Crystals of three elements: band gaps

We calculated the band gaps of 8 crystals of three elements with MGGAC, using VASP 6.6.1. The results are listed below. The crystal structures were relaxed with HSE06 before these calculations. The mean atomic mass was obtained from the formula and is not an output of the runs.

```
crystal          structure  mean atomic mass (u)  band gap (eV)
SrGeO3    cubic perovskite                 41.65          1.487
GaCuS2               I-42d                 49.35          1.651
AgGaS2                P3m1                 60.43          1.736
CdGeP2               I-42d                 61.75          1.988
LaCuO2                R-3m                 58.61          2.747
Al2TeSe2                P1                 67.90          2.998
Li3NbO4              I-43m                 22.22          4.769
Li3TaO4              I-43m                 33.22          5.237
```

Sorting the rows by band gap leaves the mean atomic mass without any recognisable pattern. The band gap ranges from 1.487 eV for SrGeO3 to 5.237 eV for Li3TaO4.